Results for crystals that contain europium: elastic constant C33 and maximum zone-centre phonon frequency without LO shift

For this sheet I ran SevenNet-l3i5 calculations in SevenNet 0.13.0 on 15 crystals that contain europium. The table gives the resulting elastic constant C33 and maximum zone-centre phonon frequency without LO shift.

| crystal | structure | C33 (GPa) | max. phonon at Γ, no LO shift (cm⁻¹) |
|---|---|---|---|
| NaEuCd2 | P4/mmm | 22.9 | 115 |
| NaEuZn2 | P4/mmm | 28.0 | 131 |
| NaEuTl2 | P4/mmm | 34.1 | 120 |
| Eu2TeSe | R-3m | 45.9 | 109 |
| Eu3Te2S | P-3m1 | 50.5 | 167 |
| EuAl9PdRh | P-6m2 | 73.6 | 452 |
| Eu2TeS | P4/mmm | 93.6 | 122 |
| EuAl9NiPd | P-6m2 | 98.9 | 462 |
| EuAl9CoPd | P-6m2 | 101.6 | 449 |
| Eu2Sc2As2C | P-6m2 | 136.0 | 479 |
| EuPd2AsP | P4mm | 147.1 | 291 |
| Eu3In2O5F2 | I4/mmm | 152.3 | 650 |
| EuSiN2 | P3m1 | 159.6 | 926 |
| LiEuO2 | R-3m | 165.4 | 754 |
| EuAgO2 | R-3m | 201.7 | 506 |

I find the highest maximum zone-centre phonon frequency without LO shift for EuSiN2 (926 cm⁻¹) and the lowest for Eu2TeSe (109 cm⁻¹). Crystals with a higher elastic constant C33 mostly have a higher maximum zone-centre phonon frequency without LO shift as well. The tendency does not hold for EuPd2AsP and EuAl9NiPd: although the elastic constant C33 of EuPd2AsP (147.1 GPa) is higher than that of EuAl9NiPd (98.9 GPa), the maximum zone-centre phonon frequency without LO shift of EuPd2AsP (291 cm⁻¹) is lower than that of EuAl9NiPd (462 cm⁻¹). I average the maximum zone-centre phonon frequency without LO shift separately: 122 cm⁻¹ for the 3 crystals that contain sodium, and 447 cm⁻¹ for the rest.